### Point defects in crystals that contain oxygen: substitution energy and maximum atomic spin moment

Listed here are 9 point defects in crystals that contain oxygen together with their substitution energy and maximum atomic spin moment. The calculations used PBE as implemented in VASP.

```
crystal     crystal structure                      defect  substitution energy (eV)  max. spin moment of an atom (μB)
Al2GaInO6                  R3  Pb-doped, cell of 40 atoms                      6.79                              0.23
InGaZnO4                  R3m   P-doped, cell of 28 atoms                      6.06                              0.27
GeSn3O8                  Immm   P-doped, cell of 24 atoms                      5.60                              0.35
Ba2SrHf3O9               Cmmm   N-doped, cell of 30 atoms                      5.44                              0.49
MgRh2O4                spinel  Cu-doped, cell of 56 atoms                      4.08                              0.20
HfO2                 P4_2/nmc  Nb-doped, cell of 24 atoms                      3.56                              0.75
ZrHfTi2O8                Pmm2   V-doped, cell of 24 atoms                      2.46                              0.93
La2Ti2O7               Cmc2_1  Ce-doped, cell of 44 atoms                      0.34                              0.77
HfGeO4                 I4_1/a  Al-doped, cell of 24 atoms                     -1.40                              0.10
```

Of all entries, Pb-doped Al2GaInO6 has the highest substitution energy (6.79 eV) and Al-doped HfGeO4 the lowest (-1.40 eV). In this table, substitution energy and maximum atomic spin moment show no clear relation.

The energies assume neutral defects and atoms exchanged with the pure elements.